## Longitudinal speed of sound, elastic constant C44 and elastic constant C33, crystals of three elements

Longitudinal speed of sound, elastic constant C44 and elastic constant C33 of 18 crystals of three elements, from PET-OMAD-S calculations in UPET 0.3.1. Mean atomic mass: from the formula, not from the calculations.

| crystal | structure | longitudinal speed of sound (km/s) | mean atomic mass (u) | C44 (GPa) | C33 (GPa) |
|---|---|---|---|---|---|
| LiSiGe | R3m | 4.745 | 35.9 | 16.6 | 45.0 |
| Al2CdS4 | I-4 | 4.735 | 42.1 | 31.6 | 55.7 |
| Sr6GaP5 | P6_3/mcm | 4.455 | 62.5 | 20.5 | 72.0 |
| MgCdS2 | R3m | 4.774 | 50.2 | 14.8 | 90.8 |
| CsInS2 | R-3m | 3.870 | 78.0 | 21.8 | 90.9 |
| BaIr2P2 | I4/mmm | 4.155 | 116.7 | 39.3 | 110.6 |
| Zr3Nb2Al3 | P6_3/mcm | 5.336 | 67.6 | 44.5 | 165.2 |
| SnSF2 | P4/mmm | 5.371 | 47.2 | 21.5 | 180.9 |
| LiZnPt2 | P4/mmm | 3.932 | 115.6 | 84.6 | 212.1 |
| LiTaO3 | R3c | 5.752 | 47.2 | 96.7 | 266.6 |
| ZrSiO4 | I4_1/a | 8.530 | 30.6 | 91.4 | 326.2 |
| Sc2GaC2 | I4/mmm | 7.565 | 36.7 | 76.0 | 343.9 |
| YScN2 | I4_1/amd | 8.130 | 40.5 | 124.7 | 374.2 |
| TaWB2 | R-3m | 5.671 | 96.6 | 184.6 | 403.7 |
| HfMoN2 | P-3m1 | 6.457 | 75.6 | 183.8 | 594.0 |
| HfTaC2 | P4/mmm | 5.959 | 95.9 | 128.0 | 624.6 |
| TaVN2 | P-6 | 6.841 | 65.0 | 176.8 | 640.1 |
| V2WC3 | P-62c | 7.803 | 53.6 | 186.7 | 724.3 |

Mostly, a crystal with a higher longitudinal speed of sound also has a higher elastic constant C33. An exception is MgCdS2: its longitudinal speed of sound is higher than that of LiZnPt2 (4.774 km/s against 3.932 km/s), yet its elastic constant C33 is lower (90.8 GPa against 212.1 GPa).